### Distance to the site's neighbours, gap between filled and empty levels and change in volume per atom of tin-doped crystals that contain sulfur

For 8 tin-doped crystals that contain sulfur I computed distance to the site's neighbours, gap between filled and empty levels and change in volume per atom at the r2SCAN level in the unnamed plane-wave code. The table gives the values.

| crystal | crystal structure | defect | mean distance to neighbours (Å) | gap between filled and empty levels (eV) | change in volume (%) |
|---|---|---|---|---|---|
| TlS | I4/mcm | Sn-doped, cell of 32 atoms | 3.267 | 0.000 | -2.642 |
| PtS | P4_2/mmc | Sn-doped, cell of 32 atoms | 2.513 | 0.017 | 2.128 |
| Cu2SiS3 | Cc | Sn-doped, cell of 36 atoms | 2.430 | 0.991 | 2.371 |
| PbS | rock salt | Sn-doped, cell of 32 atoms | 3.085 | 0.000 | 0.917 |
| ZnS | zinc blende | Sn-doped, cell of 32 atoms | 2.718 | 1.469 | 3.638 |
| MgPb5Se4S2 | C2/m | Sn-doped, cell of 48 atoms | 3.051 | 0.893 | -0.236 |
| BeAg2SiS4 | I-4 | Sn-doped, cell of 40 atoms | 2.405 | 2.185 | 2.126 |
| Ag2GeS3 | Cmc2_1 | Sn-doped, cell of 36 atoms | 2.422 | 0.857 | 1.520 |

Crystals with a larger distance to the site's neighbours mostly have a smaller gap between filled and empty levels. This does not hold for Sn-doped ZnS and Sn-doped Ag2GeS3. Although Sn-doped ZnS has the larger distance to the site's neighbours (2.718 Å against 2.422 Å), its gap between filled and empty levels of 1.469 eV is larger than that of Sn-doped Ag2GeS3, 0.857 eV. The largest value of distance to the site's neighbours in this set, 3.267 Å, is that of Sn-doped TlS. The smallest, 2.405 Å, is that of Sn-doped BeAg2SiS4. With distances to the site's neighbours of 3.085 Å and 3.051 Å, Sn-doped PbS and Sn-doped MgPb5Se4S2 are nearly alike in this respect, but not in gap between filled and empty levels, which is 0.000 eV and 0.893 eV.